Crystals of space group R3: calculated lattice parameters a

The following table summarizes calculated lattice parameters a for 14 crystals of space group R3. The calculations employed rigid-ion Morse as implemented in LAMMPS. The mean atomic mass listed in the table is derived from the composition rather than from the calculations.

```
crystal         a (Å)  mean atomic mass (u)
BaZrFe2O6      5.4724                 43.62
CaSc2ZrO6      5.4627                 31.72
ZrTiZn2O6      5.2190                 36.58
Mg2TiSnO6      5.1936                 31.12
Ti2MnNiO6      5.1610                 30.54
Mg2ZrSiO6      5.1363                 26.39
Mg2GeSnO6      5.1342                 33.59
Ti2MnZnO6      5.1234                 31.20
Mg4SiGeSn2O12  5.0995                 31.37
Ti2CoNiO6      5.0869                 30.94
Mg2SiSnO6      5.0736                 29.14
Mg2TiGeO6      5.0295                 26.51
Mg2TiSiO6      4.9636                 22.06
AlFe3O6        4.8935                 29.05
```

- The mean atomic mass generally follows the lattice parameter a, being higher in crystals whose lattice parameter a is larger.
- This tendency is not without exceptions. Although Ti2MnNiO6 has the larger lattice parameter a (5.1610 Å against 5.0995 Å for Mg4SiGeSn2O12), its mean atomic mass of 30.54 u is lower than that of Mg4SiGeSn2O12, 31.37 u.
- Another deviation is found for Mg2ZrSiO6 relative to Ti2CoNiO6. Despite a larger lattice parameter a (5.1363 Å versus 5.0869 Å), Mg2ZrSiO6 has a mean atomic mass of 26.39 u, which is lower than the 30.94 u obtained for Ti2CoNiO6.
- Of all entries, BaZrFe2O6 shows the largest lattice parameter a, 5.4724 Å, whereas the lattice parameter a of AlFe3O6, 4.8935 Å, is the smallest.
- Along Mg2TiSiO6 4.9636 Å, Mg2TiGeO6 5.0295 Å, Mg2TiSnO6 5.1936 Å, the lattice parameter a grows with each step down the group.